# Table of sheets that contain zirconium: mean nearest-neighbour distance, layer spacing and work function

This table covers 17 sheets that contain zirconium. For each, the mean nearest-neighbour distance, layer spacing and work function were computed with PBE+D3(BJ). GPAW 26.7.0 was used.

\begin{tabular}{lrrrr}
\hline
crystal & form & mean nearest-neighbour distance (Å) & layer spacing (Å) & work function (eV) \\
\hline
ZrHfNbS6 & 2 layers & 2.503 & 5.75 & 5.452 \\
ZrMo2S6 & 2 layers & 2.423 & 5.86 & 6.018 \\
ZrMoS4 & 2 layers & 2.446 & 5.95 & 6.174 \\
ZrSnSe2S2 & 3 layers & 2.580 & 5.97 & 6.082 \\
ZrTiSe4 & 2 layers & 2.587 & 5.99 & 5.340 \\
Zr2HfVSe8 & 2 layers & 2.593 & 6.01 & 5.470 \\
Zr3TaSe8 & 2 layers & 2.642 & 6.07 & 5.078 \\
ZrSnSe4 & 2 layers & 2.690 & 6.09 & 5.853 \\
ZrHf2TaSe8 & 2 layers & 2.637 & 6.10 & 5.032 \\
ZrTiTe4 & 2 layers & 2.792 & 6.50 & 4.885 \\
ZrTe2 & 4 layers & 2.883 & 6.55 & 4.893 \\
ZrSnTe4 & 2 layers & 2.895 & 6.61 & 5.193 \\
ZrTe5 & 3 layers & 2.892 & 7.16 & 4.360 \\
ZrPbPBr & 2 layers & 2.659 & 9.10 & 4.244 \\
ZrHfSe6 & 2 layers & 2.575 & 9.24 & 5.198 \\
ZrSe3 & 2 layers & 2.566 & 9.26 & 5.140 \\
ZrCl & parallel, Cl over Cl & 2.623 & 9.31 & 3.844 \\
\hline
\end{tabular}

When the crystals are compared, a larger work function is usually matched by a smaller layer spacing. One exception is ZrHfSe6 compared with ZrTiTe4: ZrHfSe6 has the larger work function of the two (5.198 eV against 4.885 eV), yet its layer spacing is larger (9.24 Å against 6.50 Å). ZrSnSe2S2 and ZrHfNbS6 also go against the tendency. ZrSnSe2S2 has the larger work function (6.082 eV against 5.452 eV). Yet its layer spacing is larger than that of ZrHfNbS6: 5.97 Å against 5.75 Å.